Defect formation energy and maximum shift of a host atom for a set of point defects in crystals that contain calcium

This table holds 10 point defects in crystals that contain calcium. Each row gives the defect formation energy and maximum shift of a host atom, calculated with PET-OMat-S in UPET 0.3.1.

| crystal | crystal structure | defect | defect formation energy (eV) | max. shift of a host atom (Å) |
|---|---|---|---|---|
| CaRh2 | cubic Laves | Rh vacancy, cell of 23 atoms | 0.858 | 0.09 |
| Ca2Ge | antifluorite | Ca interstitial, cell of 49 atoms | 1.294 | 0.17 |
| Na3CaYSe4 | P-43m | Ca-on-Y antisite, cell of 36 atoms | 0.909 | 0.20 |
| K3Ca2SbO6 | Fddd | Sb-on-Ca antisite, cell of 24 atoms | 5.245 | 0.27 |
| CaGa2P2 | P6_3/mmc | Ca interstitial, cell of 31 atoms | 0.413 | 0.27 |
| CaGe2 | R-3m | Ca interstitial, cell of 25 atoms | 1.725 | 0.30 |
| Ca2Al3As3 | P4mm | Ca vacancy (next to 8 Al and 4 As), cell of 31 atoms | 1.107 | 0.37 |
| CaTi4P6O24 | R-3 | Ti interstitial, cell of 36 atoms | -0.525 | 0.38 |
| Ca2ZrHfS6 | R3 | Ca interstitial, cell of 31 atoms | -1.732 | 0.47 |
| Ba3Ca | P6_3/mmc | C interstitial, cell of 25 atoms | 1.222 | 0.52 |

We find no clear link between the maximum shift of a host atom and the defect formation energy in these crystals. The Sb-on-Ca antisite in K3Ca2SbO6 has the highest defect formation energy in the table, at 5.245 eV. The Ca interstitial in Ca2ZrHfS6 has the lowest, at -1.732 eV.